For 8 crystals that contain sulfur, the density, mean nearest-neighbour distance and formation energy were calculated with PET-OMat-S using UPET, and the results are given below. Unlike the other columns, the mean atomic mass follows directly from each formula.

```
crystal	density (g/cm³)	mean atomic mass (u)	mean nearest-neighbour distance (Å)	formation energy (eV/atom)
RbK3Na4S4 (P-43m)	1.92	35.2	3.08	-0.9981
CoS2 (Pa-3)	4.88	41.0	2.20	-0.3600
ZnCd3Se2S2 (Cmm2)	4.92	78.1	2.49	-0.6528
Al2AgAuS4 (P3m1)	5.43	60.9	2.41	-0.6229
ZrAgS2 (R3m)	5.59	65.8	2.64	-0.9681
Sn3TeSeS (C2)	5.68	99.1	2.89	-0.3633
HgPb3S4 (P3m1)	5.90	118.8	2.74	-0.3174
Ta2CS (Amm2)	11.59	101.5	2.19	-0.2663
```

Crystals with a higher mean atomic mass mostly have a higher density as well. ZnCd3Se2S2 and Al2AgAuS4 go against this tendency. The mean atomic mass of ZnCd3Se2S2 is higher (78.1 u against 60.9 u), yet its density is lower: 4.92 g/cm³ against 5.43 g/cm³. ZnCd3Se2S2 has the heavier atoms yet is the less dense of the two. Its atoms take up more room, with a volume per atom of 26.331 Å³ against 18.611 Å³ for Al2AgAuS4. Since density is mean atomic mass divided by volume per atom, this larger volume accounts for the lower density. Of all entries, Ta2CS has the highest density (11.59 g/cm³) and RbK3Na4S4 the lowest (1.92 g/cm³).